Collected below are the bulk modulus, minimum optical phonon frequency, density and maximum zone-centre phonon frequency without LO shift of 7 crystals of space group P3m1, obtained from PBEsol calculations carried out with GPAW.

| crystal | bulk modulus (GPa) | min. optical phonon at Γ (cm⁻¹) | density (g/cm³) | max. phonon at Γ, no LO shift (cm⁻¹) |
|---|---|---|---|---|
| Ga5InAs6 | 65.8 | 33.1 | 5.3 | 274.90 |
| BaSrZnAs2 | 39.1 | 58.7 | 5.1 | 192.80 |
| Al4BiAs3 | 62.1 | 32.2 | 4.5 | 355.65 |
| MgZn2Se3 | 58.3 | 44.4 | 4.6 | 309.63 |
| MgZnO2 | 131.3 | 128.3 | 4.3 | 534.72 |
| Si3Ge3Sn2 | 67.5 | 37.3 | 4.6 | 400.96 |
| Ga2InSbAs2 | 58.7 | 41.1 | 5.5 | 251.52 |

Where the density is higher, the maximum zone-centre phonon frequency without LO shift is usually lower. The tendency is not without exceptions. Thus Ga5InAs6 has a higher density than BaSrZnAs2 (5.3 g/cm³ against 5.1 g/cm³), yet its maximum zone-centre phonon frequency without LO shift is higher: 274.90 cm⁻¹ compared with 192.80 cm⁻¹.

No crystal in the table exceeds Ga2InSbAs2 in density (5.5 g/cm³), and none falls below MgZnO2 (4.3 g/cm³). Averaged over the 4 crystals that contain arsenic, the density is 5.1 g/cm³, whereas the others average 4.5 g/cm³.